Calculations with SevenNet-0 in SevenNet were performed for 9 crystals that contain zirconium, and the resulting volume per atom, maximum zone-centre phonon frequency without LO shift and transverse speed of sound are collected in the table below.

```json
[
  {"crystal": "Zr2TaWSi4 (Pm)", "volume per atom (Å³)": 16.207, "max. phonon at Γ, no LO shift (cm⁻¹)": 393.72, "transverse speed of sound (km/s)": 2.47},
  {"crystal": "ZrHfVO6 (P3m1)", "volume per atom (Å³)": 10.491, "max. phonon at Γ, no LO shift (cm⁻¹)": 595.33, "transverse speed of sound (km/s)": 3.32},
  {"crystal": "ZrHfNb2O8 (C222)", "volume per atom (Å³)": 13.957, "max. phonon at Γ, no LO shift (cm⁻¹)": 658.39, "transverse speed of sound (km/s)": 2.17},
  {"crystal": "Zr2TaNbN4 (Pmm2)", "volume per atom (Å³)": 11.523, "max. phonon at Γ, no LO shift (cm⁻¹)": 596.85, "transverse speed of sound (km/s)": 3.38},
  {"crystal": "Lu2Zr2O7 (Fd-3m)", "volume per atom (Å³)": 13.005, "max. phonon at Γ, no LO shift (cm⁻¹)": 767.64, "transverse speed of sound (km/s)": 3.35},
  {"crystal": "ZrNbCrN3 (Imm2)", "volume per atom (Å³)": 10.904, "max. phonon at Γ, no LO shift (cm⁻¹)": 479.95, "transverse speed of sound (km/s)": 3.02},
  {"crystal": "BaZrNi2Sb2 (R3m)", "volume per atom (Å³)": 24.816, "max. phonon at Γ, no LO shift (cm⁻¹)": 236.19, "transverse speed of sound (km/s)": 1.83},
  {"crystal": "ZrHf3N4 (Imm2)", "volume per atom (Å³)": 11.840, "max. phonon at Γ, no LO shift (cm⁻¹)": 632.28, "transverse speed of sound (km/s)": 3.00},
  {"crystal": "ZrTaSi4 (C2/m)", "volume per atom (Å³)": 15.869, "max. phonon at Γ, no LO shift (cm⁻¹)": 385.75, "transverse speed of sound (km/s)": 2.67}
]
```

The transverse speed of sound ranges from 1.83 km/s for BaZrNi2Sb2 to 3.38 km/s for Zr2TaNbN4. A larger volume per atom tends to go with a lower transverse speed of sound in this table. An exception is found in Zr2TaNbN4 and ZrHfVO6: Zr2TaNbN4 has the larger volume per atom of the two (11.523 Å³ against 10.491 Å³), yet its transverse speed of sound is higher than that of ZrHfVO6 (3.38 km/s against 3.32 km/s). Similarly, the tendency is not reproduced in the comparison of Lu2Zr2O7 with ZrNbCrN3. Of the two, Lu2Zr2O7 has the larger volume per atom (13.005 Å³, compared with 10.904 Å³ for ZrNbCrN3), while its transverse speed of sound (3.35 km/s) is higher than that of ZrNbCrN3 (3.02 km/s). The 3 crystals that contain nitrogen have a mean transverse speed of sound of 3.13 km/s, the others one of 2.63 km/s.